For 8 crystals that contain zirconium, the minimum direct gap, mean nearest-neighbour distance and density were calculated with r2SCAN using GPAW, and the results are given below.

```
crystal,minimum direct gap (eV),mean nearest-neighbour distance (Å),density (g/cm³)
Zr3HfS8 (P-43m),1.28,2.5358,4.76
BaSrZrPbO6 (F-43m),3.11,2.2582,6.90
PbZrO3 (cubic perovskite),2.85,2.2477,8.04
ZrSn2PbO6 (Fm-3m),2.16,2.2420,7.22
SrZr2PbO6 (P4/mmm),3.62,2.2399,6.68
ZrSn2Pb3O9 (Cmmm),3.11,2.1708,8.79
ZrHfPb2O6 (R3m),3.53,2.1053,8.91
Sr2ZrGeO6 (Fm-3m),4.88,2.0949,5.81
```

As a tendency, the minimum direct gap decreases as the mean nearest-neighbour distance increases, so crystals with a larger mean nearest-neighbour distance mostly show a smaller minimum direct gap. BaSrZrPbO6 and ZrSn2PbO6 break the pattern. The mean nearest-neighbour distance is 2.2582 Å for BaSrZrPbO6 and 2.2420 Å for ZrSn2PbO6, yet the minimum direct gap of BaSrZrPbO6, 3.11 eV, is larger than the 2.16 eV of ZrSn2PbO6.